Calculations with PBE in Quantum ESPRESSO were carried out for 9 point defects in crystals that contain fluorine. The resulting gap between filled and empty levels and maximum atomic spin moment are summarized in the table.

| crystal | crystal structure | defect | gap between filled and empty levels (eV) | max. spin moment of an atom (μB) |
|---|---|---|---|---|
| RbAlF4 | P4/mbm | Cd-doped, cell of 24 atoms | 0.170 | 0.20 |
| LiBiF6 | R-3 | Li interstitial, cell of 33 atoms | 0.142 | 0.14 |
| Na2LiF3 | P-3m1 | Li vacancy, cell of 23 atoms | 0.000 | 0.14 |
| MgMnF4 | Cmmm | Mg-on-Mn antisite, cell of 24 atoms | 2.539 | 4.22 |
| CrF3 | R-3c | O-doped, cell of 32 atoms | 0.365 | 2.27 |
| NaYF4 | R-3m | Ti-doped, cell of 24 atoms | 0.000 | 0.71 |
| MnF2 | P4_2/mnm | F vacancy, cell of 23 atoms | 0.231 | 4.15 |
| InOF | Fddd | Zn-doped, cell of 24 atoms | 0.000 | 0.16 |
| NaAuF4 | I4/mcm | F vacancy, cell of 23 atoms | 0.797 | 0.39 |

In most cases, the maximum atomic spin moment is larger where the gap between filled and empty levels is larger. An exception to this tendency is provided by Cd-doped RbAlF4 and Ti-doped NaYF4: Cd-doped RbAlF4 has the larger gap between filled and empty levels of the two (0.170 eV against 0.000 eV), yet its maximum atomic spin moment (0.20 μB) is smaller than that of Ti-doped NaYF4 (0.71 μB). The F vacancy in NaAuF4 and the F vacancy in MnF2 likewise run counter to the trend, since for the F vacancy in NaAuF4 a larger gap between filled and empty levels (0.797 eV versus 0.231 eV) is accompanied by a smaller maximum atomic spin moment (0.39 μB versus 4.15 μB).